Calculations with PBE+rVV10L in VASP 6.6.1 yield the formation energy and volume per atom of the 16 crystals of three elements in the table. Only the mean atomic mass is taken directly from the formula.

```
crystal    structure  formation energy (eV/atom)  mean atomic mass (u)  volume per atom (Å³)
Sr5AlCd4      P4/mmm                       -0.28                  91.5                32.298
Zr3Ge4Sn       P-43m                        0.31                  85.4                29.424
TiSnSe4         Imma                       -0.68                  80.4                24.979
ZnGeAs2        I-42d                       -0.13                  72.0                23.182
Zr2SiPb       Pmn2_1                       -0.41                 104.4                21.337
TiSiO4         F-43m                       -2.92                  23.3                20.871
Hf2N2O        Cmc2_1                       -2.07                  80.2                20.113
Zr2SiGe       Pmn2_1                       -0.90                  70.8                18.282
LaRu3Si2      P6/mmm                       -0.63                  83.0                16.710
Ti2N2O        Cmc2_1                       -1.86                  27.9                16.526
CuSbF4          Cmmm                       -1.75                  43.5                15.155
WSiGe           I4mm                       -0.14                  94.9                14.467
Ta2Co3Ru3       Pmmm                       -0.20                 105.2                13.331
ZrHfO4         P-4m2                       -3.55                  55.6                11.250
HfMo2N3        P-3m1                       -0.75                  68.7                10.597
HfRu2N3        P-3m1                       -0.27                  70.4                10.232
```

- No crystal in the table exceeds the formation energy of Zr3Ge4Sn (0.31 eV/atom), and none falls below that of ZrHfO4 (-3.55 eV/atom).
- Crystals with a higher formation energy tend to have a higher mean atomic mass as well.
- A counterexample is ZnGeAs2, whose formation energy of -0.13 eV/atom is higher than the -0.41 eV/atom of Zr2SiPb, while its mean atomic mass, 72.0 u, is lower than the 104.4 u found for Zr2SiPb.
- The mean formation energy is -2.60 eV/atom for the 4 crystals that contain oxygen and -0.49 eV/atom for all others.